Calculated density, Fermi velocity and lattice parameter a of crystals of the Cu3Au type

Using revPBE as implemented in Quantum ESPRESSO, the density, Fermi velocity and lattice parameter a were computed for 12 crystals of the Cu3Au type. The table summarizes these values. The mean atomic mass needs no calculation, since it is determined by the formula of each crystal.

\begin{tabular}{lrrrr}
\hline
crystal & density (g/cm³) & mean Fermi velocity (×10⁵ m/s) & mean atomic mass (u) & a (Å) \\
\hline
InPt3 & 17.33 & 3.8 & 175 & 4.0628 \\
FePt3 & 17.61 & 3.3 & 160 & 3.9248 \\
AlPt3 & 16.75 & 3.7 & 153 & 3.9303 \\
Ag3Pt & 12.24 & 8.6 & 130 & 4.1284 \\
Zr3Hf & 8.00 & 4.2 & 113 & 4.5453 \\
InAg3 & 9.21 & 11.6 & 110 & 4.2909 \\
FePd3 & 10.37 & 3.2 & 94 & 3.9162 \\
Ni3Pt & 12.40 & 2.5 & 93 & 3.6768 \\
Fe3Pt & 11.30 & 3.1 & 91 & 3.7631 \\
MgAg3 & 7.73 & 11.9 & 87 & 4.2119 \\
Zr3Si & 6.17 & 3.4 & 75 & 4.3299 \\
Zr3Al & 5.86 & 3.1 & 75 & 4.4013 \\
\hline
\end{tabular}

As a rule, though not without exceptions, the crystals whose density is higher are also those whose mean atomic mass is higher. A case that does not fit is that of Ni3Pt and Zr3Hf. The density is 12.40 g/cm³ for Ni3Pt and 8.00 g/cm³ for Zr3Hf, and the mean atomic mass is 93 u and 113 u, so the crystal with the higher density here has the lower mean atomic mass.

Despite its heavier atoms, Zr3Hf has the lower density. Each atom of Zr3Hf takes up 23.476 Å³, while each atom of Ni3Pt takes up 12.427 Å³, and this difference accounts for the result. If the table is divided into the 6 crystals that contain platinum and the others, the mean density of the two groups is 14.61 g/cm³ and 7.89 g/cm³ respectively. The highest density in the table belongs to FePt3 (17.61 g/cm³), while Zr3Al has the lowest (5.86 g/cm³).